This page collects the calculated electron affinity, band gap and ionisation energy of 13 films with (11-20) faces, obtained with HSE06 in VASP 6.6.1. Before these calculations, the crystal structures had been relaxed with PBE.

| crystal | crystal structure | film | electron affinity (eV) | band gap (eV) | ionisation energy (eV) |
|---|---|---|---|---|---|
| K2HCl(11-20) | R-3m | 8.6 Å | 0.958 | 3.8 | 4.725 |
| ScGaN2(11-20) | P3m1 | 5.1 Å | 2.525 | 2.5 | 5.050 |
| ZnBeO2(11-20) | P3m1 | 5.9 Å | 3.066 | 4.2 | 7.297 |
| CdPbTeSe(11-20) | R3m | 6.5 Å | 3.131 | 2.3 | 5.409 |
| SnPbSeS(11-20) | R3m | 4.3 Å | 3.163 | 2.0 | 5.129 |
| Mg3Bi2(11-20) | P-3m1 | 4.7 Å | 3.353 | 1.5 | 4.823 |
| HgCdTe2(11-20) | R3m | 4.7 Å | 3.459 | 2.2 | 5.704 |
| MnCdS2(11-20) | R3m | 8.2 Å | 3.640 | 2.2 | 5.863 |
| GaIn2Sb2As(11-20) | P3m1 | 9.0 Å | 3.747 | 1.4 | 5.101 |
| InAlN2(11-20) | P3m1 | 8.3 Å | 3.968 | 2.0 | 5.981 |
| ZnHgSeS(11-20) | P3m1 | 6.2 Å | 4.002 | 2.5 | 6.513 |
| GeTe(11-20) | – | 13 Å, Ge at the surface | 4.033 | 1.0 | 5.074 |
| LiInTe2(11-20) | P3m1 | 9.2 Å | 4.195 | 1.8 | 6.028 |

Electron affinity and band gap mostly run opposite: a larger electron affinity usually comes with a smaller band gap. One exception is ZnHgSeS(11-20) compared with SnPbSeS(11-20): a larger electron affinity (4.002 eV against 3.163 eV), but a larger band gap (2.5 eV against 2.0 eV). A further exception: with 3.968 eV against 3.353 eV, InAlN2(11-20) has a larger electron affinity than Mg3Bi2(11-20), yet a larger band gap (2.0 eV against 1.5 eV). Of all entries, LiInTe2(11-20) has the largest electron affinity (4.195 eV) and K2HCl(11-20) the smallest electron affinity (0.958 eV). The electron affinity averages 3.970 eV among the 3 crystals that contain indium and 3.133 eV among the rest. ZnHgSeS(11-20) and GeTe(11-20) have nearly the same electron affinity (4.002 eV and 4.033 eV) but clearly different band gap: 2.5 eV against 1.0 eV.